## Change in volume per atom and distance to the site's neighbours for a set of gallium-doped crystals that contain selenium

For 15 gallium-doped crystals that contain selenium, the change in volume per atom and distance to the site's neighbours were calculated with PBEsol, using the unnamed plane-wave code, and the results are collected in the following table.

```
crystal       crystal structure                                                                defect  change in volume (%)  mean distance to neighbours (Å)
Ge4Sn2Te3Se3                 Cm                                            Ga-doped, cell of 36 atoms                 -1.67                            2.954
InAgSe2                   I-42d                                            Ga-doped, cell of 40 atoms                 -1.11                            2.439
Hg5Te2Se2S                   Cm                                            Ga-doped, cell of 30 atoms                 -0.75                            2.534
BaLiAgGeSe4                 I-4                                            Ga-doped, cell of 32 atoms                 -0.74                            2.396
CuAgHgSiSe4                 I-4                                            Ga-doped, cell of 32 atoms                 -0.57                            2.590
Cd3Hg3Te4Se2               P3m1                                            Ga-doped, cell of 36 atoms                 -0.24                            2.632
ZnAg2GeSe4                  I-4                                            Ga-doped, cell of 40 atoms                 -0.23                            2.415
Cd4Te3Se                     Pm                                            Ga-doped, cell of 32 atoms                 -0.12                            2.677
ThGeSe                   I4/mmm                                            Ga-doped, cell of 30 atoms                 -0.04                            2.961
Mg5ZnSe6                 P4/mmm                                            Ga-doped, cell of 48 atoms                  0.39                            2.732
ZnIn2Se4                    I-4  Ga-doped, +0.75% biaxial strain in the (001) plane, cell of 35 atoms                  0.81                            2.458
Rh3Se8                      R-3                                            Ga-doped, cell of 33 atoms                  0.93                            2.586
Zn4Hg3Te5Se2                R3m                                            Ga-doped, cell of 42 atoms                  1.00                            2.688
Cu2ZnSnSe4                  I-4                                            Ga-doped, cell of 32 atoms                  2.23                            2.456
BeCd3Se2S2                 Cmm2                                            Ga-doped, cell of 32 atoms                  2.99                            2.419
```

The change in volume per atom and the distance to the site's neighbours appear to vary independently of each other in this set. At one end of the range lies Ga-doped BeCd3Se2S2, whose change in volume per atom of 2.99 % is the largest in the table. At the other end lies Ga-doped Ge4Sn2Te3Se3, with -1.67 %.